For 7 crystals of space group P4/mmm that contain molybdenum, the densities of states near the Fermi level given below were calculated with PBE, using FLEUR. The mean atomic mass is determined by the formula and requires no calculation.

```
crystal,DOS within 0.2 eV of the Fermi level (states/eV per atom),mean atomic mass (u)
TiTaMo2,1.274,105.18
CoRu2Mo,0.889,89.26
CoMo,0.856,77.44
FeMo,0.822,75.90
TiAl5CoMo,0.731,42.21
HfMoN2,0.639,75.61
Al2RhMo,0.609,63.21
```

TiTaMo2 has the highest density of states near the Fermi level in the table, 1.274 states/eV per atom. The lowest value, 0.609 states/eV per atom, belongs to Al2RhMo. Where the density of states near the Fermi level is higher, the mean atomic mass is mostly higher too. TiAl5CoMo departs from this tendency: its density of states near the Fermi level is higher than that of HfMoN2 (0.731 states/eV per atom against 0.639 states/eV per atom), yet its mean atomic mass is lower (42.21 u against 75.61 u).